Minimum direct gaps computed for a set of crystals of two elements

This table collects calculated minimum direct gaps for 8 crystals of two elements, obtained with SOGGA in VASP. Structure relaxation had been done separately with HSE06+D3. The mean atomic mass column is derived from the formula, not from the calculations.

```
crystal,structure,mean atomic mass (u),minimum direct gap (eV)
Te2C,Pnma,89.1,1.219
WSe2,P6_3/mmc,113.9,1.580
Se2C,rutile,56.7,2.418
Se2C,Pnma,56.7,2.547
CS2,Cmce,25.4,3.262
CS2,Pnma,25.4,3.309
CO2,Pnma,14.7,6.654
CF4,C2/c,17.6,9.395
```

A higher mean atomic mass mostly goes with a smaller minimum direct gap in this table. The tendency does not hold for WSe2 and Te2C. Although WSe2 has a higher mean atomic mass, 113.9 u against 89.1 u, its minimum direct gap of 1.580 eV is larger than the 1.219 eV of Te2C. Averaged over the 3 crystals that contain selenium, the minimum direct gap is 2.182 eV. The remaining crystals average 4.768 eV. Among these crystals, the minimum direct gap is largest for CF4 (9.395 eV) and smallest for Te2C (1.219 eV).